### Calculated gap between filled and empty levels and maximum atomic spin moment of point defects in crystals that contain yttrium

Using CP2K with LDA, the gap between filled and empty levels and maximum atomic spin moment were calculated for 6 point defects in crystals that contain yttrium, and the results are gathered in the table. The geometries were taken from an earlier relaxation carried out with PBE.

```
crystal   crystal structure                                                                                defect  gap between filled and empty levels (eV)  max. spin moment of an atom (μB)
Y2SiGeO7                 Cm                                                             N-doped, cell of 33 atoms                                     0.841                              0.86
YScSi2O7                 C2                                                            Fe-doped, cell of 33 atoms                                     0.567                              3.12
YAlIn2N4               P3m1  In vacancy (site 2 of 2), +1.5% biaxial strain in the (0001) plane, cell of 31 atoms                                     0.112                              0.74
YAlO3                   R32                                                           Y vacancy, cell of 39 atoms                                     0.015                              0.44
Y2O3                   R-3c                                                            Hg-doped, cell of 30 atoms                                     0.000                              0.15
Y3In2N5                R-3m                                                            Pb-doped, cell of 30 atoms                                     0.000                              0.23
```

Looking down the table, the crystals with a larger gap between filled and empty levels mostly show a larger maximum atomic spin moment as well. Not every crystal follows this pattern. Compare N-doped Y2SiGeO7 and Fe-doped YScSi2O7, whose gap between filled and empty levels values are 0.841 eV and 0.567 eV, respectively. Although the gap between filled and empty levels of N-doped Y2SiGeO7 is larger, its maximum atomic spin moment (0.86 μB) is smaller than that of Fe-doped YScSi2O7 (3.12 μB). The largest maximum atomic spin moment in the table belongs to Fe-doped YScSi2O7 (3.12 μB), and the smallest to Hg-doped Y2O3 (0.15 μB).